## Record of density of states near the Fermi level, surface energy and band gap for films that contain aluminium

Runs in VASP 6.6.1 with PBE gave the density of states near the Fermi level, surface energy and band gap of the 13 films that contain aluminium listed in the table.

```
crystal          crystal structure    film  DOS within 0.2 eV of the Fermi level (states/eV per atom)  surface energy (J/m²)  band gap (eV)
AlW2Si3(110)                  P4mm   9.1 Å                                                      0.603                  2.203          0.000
AlCo(110)                CsCl type  16.1 Å                                                      0.494                  2.120          0.000
Nb3Al8(110)                   C2/m   7.1 Å                                                      0.584                  1.840          0.000
Ti2AlCu(110)                  Pmmm   9.3 Å                                                      1.178                  1.710          0.000
Al4CuRu(100)                  I422  12.0 Å                                                      0.515                  1.589          0.000
Al2CuIr(110)                  Cmme  10.8 Å                                                      0.316                  1.567          0.000
AlNiCu2(11-20)                P3m1   4.0 Å                                                      0.851                  1.555          0.000
AlPt(001)                    P2_13   7.4 Å                                                      0.351                  1.363          0.000
Al2CoNi(110)                  Pmm2   4.3 Å                                                      0.914                  1.319          0.000
Al6Co(010)                    Immm   5.6 Å                                                      0.541                  1.207          0.000
Al2Ni3Sb2(010)                  Cm   7.9 Å                                                      0.470                  1.105          0.000
AlCo2Bi(001)                  P2_1  15.0 Å                                                      1.450                  0.813          0.000
LaAl2Pb2(10-11)              P-3m1  10.9 Å                                                      0.568                  0.583          0.000
```

The surface energy and the density of states near the Fermi level did not follow each other in any clear way here. Al2CuIr(110) and AlNiCu2(11-20) had nearly the same surface energy (1.567 J/m² and 1.555 J/m²) but clearly different values of density of states near the Fermi level (0.316 states/eV per atom and 0.851 states/eV per atom). Of the crystals in the table, AlW2Si3(110) had the highest surface energy (2.203 J/m²) and LaAl2Pb2(10-11) the lowest surface energy (0.583 J/m²).